The mean nearest-neighbour distance and maximum zone-centre phonon frequency without LO shift of 17 crystals of space group P4/mmm were computed with GPAW 26.7.0, using PBEsol, and are shown in the following table.

| crystal | mean nearest-neighbour distance (Å) | max. phonon at Γ, no LO shift (cm⁻¹) |
|---|---|---|
| Sn2TeSe | 3.060 | 94.99 |
| Rb5PI2 | 3.526 | 125.51 |
| NaSb | 3.249 | 180.82 |
| AlSn3 | 3.097 | 186.11 |
| NbRhIr2 | 2.735 | 206.73 |
| TaCuIr2 | 2.682 | 207.96 |
| LiLaAg2 | 3.079 | 233.04 |
| AlCu | 2.595 | 262.47 |
| Al3Co | 2.526 | 320.15 |
| Cs2NaBiF6 | 2.391 | 421.32 |
| NiIrSi4 | 2.372 | 423.98 |
| Zr3HfN4 | 2.256 | 528.28 |
| Mg2ZnCdO4 | 2.197 | 550.73 |
| ZrHfC2 | 2.320 | 563.44 |
| ScAlN2 | 2.147 | 632.86 |
| Ca2ZrHfO6 | 2.212 | 832.05 |
| Na4BN2Cl | 2.065 | 1632.27 |

On the whole, a larger mean nearest-neighbour distance goes together with a lower maximum zone-centre phonon frequency without LO shift in this table. The tendency does not hold for NaSb and Sn2TeSe. With 3.249 Å against 3.060 Å, NaSb has the larger mean nearest-neighbour distance, but with 180.82 cm⁻¹ against 94.99 cm⁻¹, its maximum zone-centre phonon frequency without LO shift is higher.